Minimum direct gap, electron affinity and ionisation energy calculated for films that contain tellurium

The values in the table were obtained from PBEsol calculations in VASP 6.6.1 and cover the minimum direct gap, electron affinity and ionisation energy of 9 films that contain tellurium. All structures used here had first been relaxed with PBE.

```
crystal          crystal structure    film  minimum direct gap (eV)  electron affinity (eV)  ionisation energy (eV)
In2TeS(100)                 Pmn2_1   8.5 Å                     1.13                     4.2                   5.341
GaInTeSe(100)                   C2  12.7 Å                     0.92                     4.4                   5.117
As2Te3(100)                   C2/m  20.9 Å                     0.63                     4.4                   4.851
Zn5TeS4(100)                 I-4m2   7.9 Å                     1.33                     3.8                   5.128
GeSnTeS(010)                    Cm   6.3 Å                     0.93                     4.2                   4.720
Cd2TeSe(11-20)                P3m1   9.1 Å                     1.44                     4.2                   5.622
CdPbTeS(11-20)                 R3m   6.4 Å                     1.95                     3.3                   5.090
TlAgTe(010)                   Pnma   4.9 Å                     0.51                     3.2                   3.760
BaCd2TeC(11-20)               P3m1   8.8 Å                     0.65                     3.3                   3.914
```

- The largest minimum direct gap in the table was found for CdPbTeS(11-20) (1.95 eV), the smallest minimum direct gap for TlAgTe(010) (0.51 eV).
- The minimum direct gap and the ionisation energy mostly rose together: crystals with a larger minimum direct gap generally showed a higher ionisation energy.
- CdPbTeS(11-20) did not follow this tendency. Its minimum direct gap was larger than that of In2TeS(100) (1.95 eV against 1.13 eV), yet its ionisation energy was lower, at 5.090 eV against 5.341 eV.